The table lists the minimum direct gap, surface energy and mean nearest-neighbour distance of 17 films with (10-10) faces, calculated with r2SCAN in the unnamed plane-wave code.

| crystal | crystal structure | film | minimum direct gap (eV) | surface energy (J/m²) | mean nearest-neighbour distance (Å) |
|---|---|---|---|---|---|
| ThNa2F6(10-10) | P-62m | 20.7 Å | 7.284 | 0.3 | 2.258 |
| SiO2(10-10) | P3_121 | 15.9 Å | 3.336 | 2.7 | 1.588 |
| AlN(10-10) | wurtzite | 10.8 Å | 3.267 | 2.4 | 1.834 |
| Al2S3(10-10) | R-3c | 7.0 Å | 3.047 | 0.5 | 2.246 |
| LiAgCl2(10-10) | R-3m | 7.5 Å | 2.765 | 0.3 | 2.441 |
| AlAs(10-10) | wurtzite | 6.9 Å | 2.216 | 0.7 | 2.396 |
| Mg2Zn3CdO6(10-10) | P31m | 9.9 Å | 2.051 | 1.3 | 1.942 |
| CdTe(10-10) | wurtzite | 8.1 Å | 1.812 | 0.2 | 2.767 |
| InAs(10-10) | wurtzite | 3.7 Å | 1.725 | 0.4 | 2.599 |
| MgZn2Cd3O6(10-10) | P31m | 10.1 Å | 1.315 | 0.8 | 1.984 |
| MgZnO2(10-10) | R-3m | 4.3 Å | 1.229 | 2.1 | 1.887 |
| Al3In3Sb2AsP3(10-10) | P31m | 6.3 Å | 1.198 | 0.5 | 2.475 |
| Mg2SnS3(10-10) | P-3m1 | 16.4 Å | 1.176 | 0.7 | 2.531 |
| MgZnSe2(10-10) | R-3m | 7.7 Å | 0.810 | 0.7 | 2.452 |
| AcN(10-10) | wurtzite | 3.7 Å | 0.795 | 0.7 | 2.407 |
| MgCdO2(10-10) | R-3m | 5.4 Å | 0.657 | 1.8 | 1.987 |
| Sc2InN3(10-10) | P-3m1 | 11.1 Å | 0.534 | 3.1 | 2.126 |

The surface energy and the mean nearest-neighbour distance tend to move in opposite directions: a higher surface energy usually comes with a smaller mean nearest-neighbour distance. Compare Mg2SnS3(10-10) with ThNa2F6(10-10): the surface energy is 0.7 J/m² for Mg2SnS3(10-10) and 0.3 J/m² for ThNa2F6(10-10), while the mean nearest-neighbour distance is 2.531 Å and 2.258 Å. So the crystal with the higher surface energy here has the larger mean nearest-neighbour distance. Crystals that contain nitrogen, 3 in this table, reach a mean surface energy of 2.1 J/m², while the others average 0.9 J/m².